I used the unnamed code with PBEsol to calculate the shear modulus, density and Debye temperature of 9 crystals of two elements, and the table lists the results.

| crystal | structure | shear modulus (GPa) | density (g/cm³) | elastic Debye temperature (K) |
|---|---|---|---|---|
| SiGe | R-3m | 56 | 3.9 | 448.9 |
| Si7Sn5 | P3m1 | 33 | 4.3 | 313.4 |
| La2Se3 | P-3m1 | 16 | 5.9 | 181.0 |
| SnO2 | Pbcn | 82 | 7.0 | 497.5 |
| CdO | rock salt | 49 | 8.3 | 346.4 |
| Co4W | I4/m | 125 | 12.5 | 470.5 |
| HfCo2 | cubic Laves | 104 | 12.7 | 404.9 |
| W3Ge4 | I4/mmm | 152 | 13.4 | 449.9 |
| RuW | Pmma | 102 | 16.3 | 344.5 |

A higher Debye temperature usually goes together with a higher shear modulus in this table. SiGe does not fit this tendency: its Debye temperature is higher than that of RuW (448.9 K against 344.5 K), yet its shear modulus is lower (56 GPa against 102 GPa). Another case I found runs against the trend as well. For SnO2 the Debye temperature is 497.5 K and for HfCo2 it is 404.9 K, so SnO2 has the higher Debye temperature. Even so, the shear modulus of SnO2, 82 GPa, is lower than that of HfCo2, 104 GPa. SnO2 has the highest Debye temperature in the table, at 497.5 K, while La2Se3 has the lowest, at 181.0 K.